# Minimum direct gaps of crystals that contain oxygen

Using PBE in CP2K, we calculated the minimum direct gaps of 8 crystals that contain oxygen, and the results are listed below. The column for mean atomic mass is taken from the formula of each crystal, not from the calculations.

| crystal | structure | minimum direct gap (eV) | mean atomic mass (u) |
|---|---|---|---|
| Al2TeO6 | Cmmm | 0.38 | 30.8 |
| Cs2Li2SiO4 | P-1 | 3.92 | 41.3 |
| BaZr2PbO6 | P4/mmm | 3.43 | 62.3 |
| TlCu7O4 | P2/m | 0.72 | 59.4 |
| BaO | P4/nmm | 2.86 | 76.7 |
| CdTiO3 | R3c | 2.55 | 41.7 |
| YTaPb2O6 | P4/mmm | 1.68 | 78.0 |
| Li2CdSiO4 | C222_1 | 2.86 | 27.3 |

No clear pattern connects mean atomic mass with minimum direct gap across the table. The table spans minimum direct gap values from 0.38 eV for Al2TeO6 up to 3.92 eV for Cs2Li2SiO4.